Minimum direct gaps of crystals that contain bromine

Calculations with G0W0@PBE in VASP provide the minimum direct gaps of the 7 crystals that contain bromine shown in the table below. These calculations start from structures that had already been relaxed with PBE. It should be kept in mind that the mean atomic mass is determined by the formula, not by the calculations.

<table>
<tr><th>crystal</th><th>structure</th><th>minimum direct gap (eV)</th><th>mean atomic mass (u)</th></tr>
<tr><td>Li6BrClO2</td><td>P4/mmm</td><td>6.7</td><td>18.90</td></tr>
<tr><td>RbBrO3</td><td>R3m</td><td>6.8</td><td>42.67</td></tr>
<tr><td>BeBr2</td><td>P3_121</td><td>7.4</td><td>56.27</td></tr>
<tr><td>Rb2SnBr6</td><td>Fm-3m</td><td>3.3</td><td>85.45</td></tr>
<tr><td>SrIBr</td><td>P4/nmm</td><td>5.1</td><td>98.14</td></tr>
<tr><td>KAuBr2</td><td>P-3m1</td><td>2.2</td><td>98.97</td></tr>
<tr><td>AuBr</td><td>I4_1/amd</td><td>3.4</td><td>138.44</td></tr>
</table>

The minimum direct gap and the mean atomic mass move in opposite directions in most cases, though not in every pair of crystals. BeBr2 departs from this trend. Its minimum direct gap is larger than that of Li6BrClO2 (7.4 eV against 6.7 eV), yet its mean atomic mass is higher (56.27 u against 18.90 u).